### Density, mean nearest-neighbour distance and formation energy of crystals that contain aluminium

The table below holds 9 crystals that contain aluminium. Its columns give the density, mean nearest-neighbour distance and formation energy. The values come from calculations with r2SCAN in VASP.

```
crystal        structure  density (g/cm³)  mean nearest-neighbour distance (Å)  formation energy (eV/atom)
TiNbAl2Co2Pt2       Pmmm             10.4                               2.6258                     -0.5301
Al3Pd4Ge              R3              8.2                               2.5613                     -0.7853
Al3Mo3SiGe2           C2              6.8                               2.5914                     -0.3142
Mn4Al3            I4/mmm              6.1                               2.4224                      0.0158
AlGaIn2N4           P3m1              6.0                               1.9943                     -0.5486
Sc4AlInN6           C2/m              5.0                               2.1717                     -1.6336
Al3In5P8            C2/m              4.8                               2.5657                     -0.1186
Al4Ga2AsN5            Cm              4.4                               1.9551                     -1.0109
Sc5AlN6             C2/m              4.2                               2.1938                     -2.0297
```

A higher density usually means a larger mean nearest-neighbour distance in this table. The link is a tendency, not an exact one. Mn4Al3 and Al3In5P8 do not fit the tendency. Mn4Al3 has a higher density (6.1 g/cm³, against 4.8 g/cm³ for Al3In5P8). Its mean nearest-neighbour distance is smaller all the same (2.4224 Å, against 2.5657 Å).